For 11 crystals that contain silicon, volume per atom and density of states near the Fermi level were calculated with PBE, using VASP 6.6.1.

| crystal | volume per atom (Å³) | DOS within 0.2 eV of the Fermi level (states/eV per atom) |
|---|---|---|
| Ti2SiGe3 (Cm) | 18.059 | 0.568 |
| TiNi2WSi4 (P2/m) | 13.430 | 0.463 |
| Si2SnPb5 (P3m1) | 36.346 | 0.273 |
| BaZrInSi2 (Cmmm) | 24.751 | 0.405 |
| Fe3Ni3Si2 (Pmmm) | 11.081 | 0.644 |
| Mn2HgSi (P4/mmm) | 14.316 | 0.680 |
| CoPdSi2 (Pmn2_1) | 13.373 | 0.338 |
| YSi (rock salt) | 24.559 | 0.892 |
| NbSi4C5 (I-4m2) | 11.269 | 0.298 |
| TaW2Si5Ge (Cm) | 14.306 | 0.255 |
| CoSi2 (I4/mmm) | 12.023 | 0.366 |

The largest volume per atom belongs to Si2SnPb5 (36.346 Å³), the smallest to Fe3Ni3Si2 (11.081 Å³). Between the volume per atom and the density of states near the Fermi level of these crystals no clear connection appears. For Fe3Ni3Si2 and NbSi4C5 the volume per atom is close, 11.081 Å³ and 11.269 Å³, while the density of states near the Fermi level is clearly apart, 0.644 states/eV per atom and 0.298 states/eV per atom.